### Crystals of space group P-3m1 compared by minimum optical phonon frequency, formation energy, static permittivity and refractive index

This table covers 11 crystals of space group P-3m1. Its columns give the minimum optical phonon frequency, formation energy, static permittivity and refractive index, computed with PBEsol using VASP.

| crystal | min. optical phonon at Γ (cm⁻¹) | formation energy (eV/atom) | static relative permittivity | long-wavelength refractive index |
|---|---|---|---|---|
| Ag2PtF6 | −111 | −1.1579 | 12 | 2.100 |
| CsInMo2O8 | 18 | −2.0456 | 6 | 1.724 |
| Rb2AgI3 | 33 | −1.1433 | 9 | 1.970 |
| AlGaAg2O4 | 41 | −1.6873 | 11 | 2.468 |
| Cs2PtF6 | 55 | −2.1920 | 6 | 1.609 |
| Ce2ZrO6 | 77 | −3.5202 | 45 | 2.698 |
| Hf2GeO6 | 77 | −2.7649 | 48 | 2.421 |
| Mg2TiO4 | 90 | −2.8953 | 10 | 1.865 |
| YAl2InO6 | 100 | −2.8571 | 12 | 1.985 |
| Ca2CdO3 | 109 | −2.4207 | 16 | 2.100 |
| Y2SO2 | 141 | −3.3187 | 14 | 2.288 |

The formation energy and the minimum optical phonon frequency tend to go opposite ways. A higher formation energy usually comes with a lower minimum optical phonon frequency. There can be exceptions. Compare Ca2CdO3 with Ce2ZrO6. The formation energy is −2.4207 eV/atom for Ca2CdO3 and −3.5202 eV/atom for Ce2ZrO6. The minimum optical phonon frequency is 109 cm⁻¹ for Ca2CdO3 and 77 cm⁻¹ for Ce2ZrO6. So here the trend breaks, since the minimum optical phonon frequency of Ca2CdO3 is higher. The formation energy of Ag2PtF6 is −1.1579 eV/atom. That of Rb2AgI3 is −1.1433 eV/atom, nearly the same. But their minimum optical phonon frequency values, −111 cm⁻¹ and 33 cm⁻¹, are clearly apart. The table lists the phonon frequencies. Any negative value in it is really an imaginary frequency. Where one shows up, the structure is not stable in this form.